A table of static permittivity, electronic permittivity and maximum zone-centre phonon frequency without LO shift for crystals of space group P2_1/m that contain oxygen

For this part of the report we calculated the static permittivity, electronic permittivity and maximum zone-centre phonon frequency without LO shift of 7 crystals of space group P2_1/m that contain oxygen using PBEsol in VASP, and the results are collected in the table. Only the mean atomic mass is not a calculated result here. It follows from the formula alone.

| crystal | static relative permittivity | mean atomic mass (u) | electronic relative permittivity | max. phonon at Γ, no LO shift (cm⁻¹) |
|---|---|---|---|---|
| TiSnO3 | 26.9 | 42.91 | 6.171 | 767.8 |
| LaYO3 | 20.8 | 55.16 | 4.714 | 542.6 |
| LuScO3 | 19.3 | 53.58 | 4.636 | 677.3 |
| LaScO3 | 15.4 | 46.37 | 4.242 | 601.3 |
| BaSO3 | 9.0 | 43.48 | 3.231 | 928.9 |
| KIO3 | 7.1 | 42.80 | 3.215 | 773.3 |
| KBrO3 | 5.8 | 33.40 | 2.605 | 795.2 |

Crystals with a higher mean atomic mass mostly have a lower maximum zone-centre phonon frequency without LO shift. This does not hold for BaSO3 and KIO3, though: the mean atomic mass of BaSO3 is higher (43.48 u compared with 42.80 u), yet its maximum zone-centre phonon frequency without LO shift is higher than that of KIO3 (928.9 cm⁻¹ compared with 773.3 cm⁻¹).

Looking at the maximum zone-centre phonon frequency without LO shift, the two ends are BaSO3 (928.9 cm⁻¹) and LaYO3 (542.6 cm⁻¹). TiSnO3 and BaSO3 have nearly the same mean atomic mass (42.91 u and 43.48 u), but their maximum zone-centre phonon frequencies without LO shift are clearly different (767.8 cm⁻¹ and 928.9 cm⁻¹).